Below are volume per atom, density and minimum optical phonon frequency of 9 crystals that contain niobium. The values come from PBEsol calculations run in VASP.

| crystal | structure | volume per atom (Å³) | density (g/cm³) | min. optical phonon at Γ (cm⁻¹) |
|---|---|---|---|---|
| NbW | Fd-3m | 16.4 | 14.0 | 172.07 |
| NbV | P2_1/m | 15.3 | 7.8 | 116.84 |
| NbTlO4 | Cmmm | 13.2 | 7.6 | -91.86 |
| TaNb2 | I4/mmm | 17.5 | 11.6 | 153.31 |
| Nb3W | Pmma | 16.9 | 11.3 | 85.06 |
| Nb4Ru2CN | P-3m1 | 13.4 | 9.3 | 48.58 |
| NbTeF2 | P4/mmm | 22.0 | 4.9 | 69.87 |
| Sr2NbGaO6 | Fm-3m | 12.2 | 5.9 | -107.71 |
| NbCu | NiAs type | 16.0 | 8.1 | 142.39 |

As a rule, the density is higher in crystals whose minimum optical phonon frequency is higher. NbV and Nb4Ru2CN go against this tendency. NbV has the higher minimum optical phonon frequency (116.84 cm⁻¹ against 48.58 cm⁻¹), yet its density is lower: 7.8 g/cm³ against 9.3 g/cm³. Minimum optical phonon frequency is highest for NbW, at 172.07 cm⁻¹, and lowest for Sr2NbGaO6, at -107.71 cm⁻¹. Read a negative number in the phonon table as an imaginary frequency. A mode of this kind shows that the structure is not stable in this arrangement.